## Results for crystals of space group F-43m: volume per atom, density and Fermi velocity

For 10 crystals of space group F-43m, the volume per atom, density and Fermi velocity were calculated with r2SCAN using GPAW, and the results are given below.

\begin{tabular}{lrrr}
\hline
crystal & volume per atom (Å³) & density (g/cm³) & mean Fermi velocity (×10⁵ m/s) \\
\hline
Li2InAu & 17.11 & 7.902 & 11.056 \\
Li2InAg & 17.59 & 5.583 & 10.850 \\
Li2InCu & 15.56 & 5.129 & 10.504 \\
Ag2HgSn & 21.09 & 10.534 & 10.000 \\
Li2GaPt & 13.69 & 8.450 & 9.057 \\
Li2InRh & 15.48 & 6.212 & 7.906 \\
Na2AuSn & 21.31 & 7.045 & 7.690 \\
ZnPt2Sn & 16.57 & 14.390 & 7.457 \\
Cu2AgSb & 16.66 & 8.887 & 6.429 \\
KMg2Ga & 25.85 & 2.528 & 6.386 \\
\hline
\end{tabular}

At 25.85 Å³, KMg2Ga showed the largest volume per atom of the table. Li2GaPt showed the smallest volume per atom, at 13.69 Å³. No clear relation between volume per atom and density was seen in this table.

To convert to g/cm³, the ratio of mean atomic mass (u) to volume per atom (Å³) was multiplied by 1.6605. This ratio defines the density. Of the entries, 5 contain lithium. Their mean volume per atom was 15.89 Å³, compared with 20.30 Å³ for the others.